We calculated the distance to the site's neighbours, density of states near the Fermi level, maximum atomic spin moment and change in volume per atom of 9 point defects in crystals that contain iron with PBEsol in VASP. The table collects the results.

```
crystal	crystal structure	defect	mean distance to neighbours (Å)	DOS within 0.4 eV of the Fermi level (states/eV per atom)	max. spin moment of an atom (μB)	change in volume (%)
MnFeNi5Pt	P4/mmm	20% Li	2.52	0.772	3.36	0.854
FeCo3Pd2	P3m1	25% Cu	2.62	1.062	2.83	-0.059
AlFeCo2	Heusler	Ga-doped, cell of 32 atoms	2.46	0.450	2.71	0.249
FeNi4Pt	P3m1	6.25% Li	2.56	1.196	2.52	0.089
TiFeO3	R-3	12.5% Mn	1.94	0.398	3.59	-0.778
FeNiPdPt	Pmmm	25% Ga	2.67	0.862	3.11	0.534
MnFe2Ni9	P4/mmm	5.56% Au	2.56	0.796	3.37	3.011
Fe2As	P4/nmm	Mn-doped, cell of 24 atoms	2.50	1.011	2.14	0.160
FeCo5	Cm	10% Ru	2.49	1.347	2.28	2.175
```

In the table, the largest maximum atomic spin moment belongs to TiFeO3 with 12.5% Mn (3.59 μB) and the smallest maximum atomic spin moment to Mn-doped Fe2As (2.14 μB). In general, the maximum atomic spin moment is smaller for crystals whose density of states near the Fermi level is higher. One exception is FeNi4Pt with 6.25% Li, whose density of states near the Fermi level (1.196 states/eV per atom) is higher than that of Mn-doped Fe2As (1.011 states/eV per atom) while its maximum atomic spin moment (2.52 μB) is larger than that of Mn-doped Fe2As (2.14 μB). The same holds for FeNiPdPt with 25% Ga and Ga-doped AlFeCo2: although the density of states near the Fermi level of FeNiPdPt with 25% Ga (0.862 states/eV per atom) is higher than that of Ga-doped AlFeCo2 (0.450 states/eV per atom), the maximum atomic spin moment of FeNiPdPt with 25% Ga (3.11 μB) is larger than that of Ga-doped AlFeCo2 (2.71 μB).